# Mean nearest-neighbour distance and density for a set of crystals that contain lead

The mean nearest-neighbour distance and density of 9 crystals that contain lead are listed below. They were computed with UPET 0.3.1, using PET-MAD-S 1.6. The column with the mean atomic mass is not a computed result. It is derived from the formula.

| crystal | structure | mean nearest-neighbour distance (Å) | mean atomic mass (u) | density (g/cm³) |
|---|---|---|---|---|
| MgPbTeSe | P3m1 | 2.73 | 109.5 | 4.963 |
| Ba2GePbF12 | C2/m | 2.04 | 48.9 | 5.463 |
| CaPbTe2 | P4/mmm | 3.23 | 125.6 | 6.179 |
| NaPb | CsCl type | 3.29 | 115.1 | 7.001 |
| Hg2PbTe2Se | Cm | 2.77 | 157.1 | 7.683 |
| LiPb2IO6 | Fm-3m | 2.10 | 64.4 | 8.328 |
| LiPb2BiO6 | R3 | 2.16 | 72.6 | 8.636 |
| BaSrPb6 | Fm-3m | 3.59 | 183.5 | 9.296 |
| Pt2SiPb | Pmc2_1 | 2.49 | 156.4 | 13.191 |

Crystals with a larger mean nearest-neighbour distance mostly have a higher mean atomic mass as well. There are exceptions. NaPb and Hg2PbTe2Se go against this tendency. The mean nearest-neighbour distance of NaPb is larger, 3.29 Å against 2.77 Å. Yet its mean atomic mass is lower, 115.1 u against 157.1 u. At the top of the range in mean nearest-neighbour distance stands BaSrPb6, with 3.59 Å. At the bottom stands Ba2GePbF12, with 2.04 Å.